Summary of density of states near the Fermi level, distance to the site's neighbours and change in volume per atom for point defects in crystals that contain carbon

Listed are 6 point defects in crystals that contain carbon with their density of states near the Fermi level, distance to the site's neighbours and change in volume per atom, as calculated by r2SCAN in VASP 6.6.1.

```
crystal,crystal structure,defect,DOS within 0.4 eV of the Fermi level (states/eV per atom),mean distance to neighbours (Å),change in volume (%)
Ti2CN,R-3m,25% W,0.32,2.1738,1.36
Nb4InC3,P6_3/mmc,12.5% Zr,0.25,2.3252,1.31
ZrHfCN,R3m,25% O,0.24,2.3642,0.10
Ti8Al4CN3,P-3m1,8.33% Ga,0.42,2.9155,-0.12
HfTaC2,P4/mmm,6.25% N,0.23,2.3235,-0.15
Si5C,P-6m2,3.33% B,0.09,1.6917,-3.13
```

A larger change in volume per atom mostly goes with a higher density of states near the Fermi level. One departure from this is found for Nb4InC3 with 12.5% Zr compared with Ti8Al4CN3 with 8.33% Ga. The change in volume per atom is larger for Nb4InC3 with 12.5% Zr (1.31 % against -0.12 %), but the density of states near the Fermi level is lower (0.25 states/eV per atom against 0.42 states/eV per atom).

Averaged over the 3 crystals that contain nitrogen, the density of states near the Fermi level is 0.33 states/eV per atom. For the remaining crystals the average is 0.19 states/eV per atom. The density of states near the Fermi level is highest for Ti8Al4CN3 with 8.33% Ga, with 0.42 states/eV per atom, and lowest for Si5C with 3.33% B, with 0.09 states/eV per atom.